The band gap, maximum zone-centre phonon frequency without LO shift and minimum optical phonon frequency of 12 crystals that contain nitrogen are listed in the table below. All values were calculated at the PBEsol level with Quantum ESPRESSO.

```
crystal	structure	band gap (eV)	max. phonon at Γ, no LO shift (cm⁻¹)	min. optical phonon at Γ (cm⁻¹)
YGa2N3	Immm	0.953	596.74	-250.41
Sr2HgN2	I4/mmm	0.215	606.66	86.55
AlGaB2N4	P-42m	3.231	936.81	272.66
WN2	P6_3/mmc	1.270	1142.96	122.81
TiSi4GeN8	F-43m	3.052	950.28	262.23
ZnCdNCl	R3m	0.000	514.86	49.49
YAl2GaN4	P3m1	1.861	789.49	61.80
YSc2InN4	P2/m	0.709	612.35	114.02
Co3PbN	Pm-3m	0.000	469.84	128.28
B3P2N	Imm2	0.567	972.43	286.55
YAlN2	P4/mmm	0.481	608.43	-309.10
GaInSbN	R3m	0.000	543.62	57.01
```

The lowest maximum zone-centre phonon frequency without LO shift is obtained for Co3PbN, with 469.84 cm⁻¹, and the highest for WN2, with 1142.96 cm⁻¹. A tendency for the band gap to be larger in crystals whose maximum zone-centre phonon frequency without LO shift is higher can be seen in the table. Contrary to this tendency, WN2 has a higher maximum zone-centre phonon frequency without LO shift than AlGaB2N4 (1142.96 cm⁻¹ against 936.81 cm⁻¹), while its band gap is smaller (1.270 eV against 3.231 eV). The phonon frequencies are given in the table, with imaginary frequencies shown as negative values. The appearance of an imaginary frequency indicates that the structure is not stable in this form.